For 9 films that contain silicon, electron affinity, ionisation energy and band gap were calculated with PBEsol, using GPAW 26.7.0. The table gives the results. Structures come from an earlier relaxation with r2SCAN.

```
crystal        crystal structure              film  electron affinity (eV)  ionisation energy (eV)  band gap (eV)
Si5Sn(010)                  Imm2  11.9 Å, H-capped                     3.6                    4.17           0.60
HfSiC2(11-20)                R3m             9.8 Å                     3.0                    3.79           0.77
Si2Sn(100)                 I-4m2   8.2 Å, H-capped                     3.5                    4.36           0.82
Si3Sn(010)                  Fmm2   4.8 Å, H-capped                     3.9                    5.00           1.05
Si2GeN4(010)              P2_1/m             5.9 Å                     4.4                    6.00           1.61
SiC(10-10)              wurtzite   8.0 Å, H-capped                     1.9                    4.84           2.98
SiGeO4(010)                   Pc            21.2 Å                     4.5                    7.69           3.20
SiO2(100)                 rutile             6.3 Å                     3.9                    8.56           4.69
Rb2SiF6(110)               Fm-3m            12.2 Å                     1.3                    8.00           6.66
```

The table shows a tendency: a larger band gap goes mostly with a higher ionisation energy. HfSiC2(11-20) and Si5Sn(010) go against this. HfSiC2(11-20) has the larger band gap (0.77 eV against 0.60 eV), yet its ionisation energy is lower: 3.79 eV against 4.17 eV. Rb2SiF6(110) has the largest band gap in the table, 6.66 eV. Si5Sn(010) has the smallest, 0.60 eV. Of the crystals listed, 3 contain tin. For them the band gap averages 0.82 eV. The remaining crystals average 3.32 eV.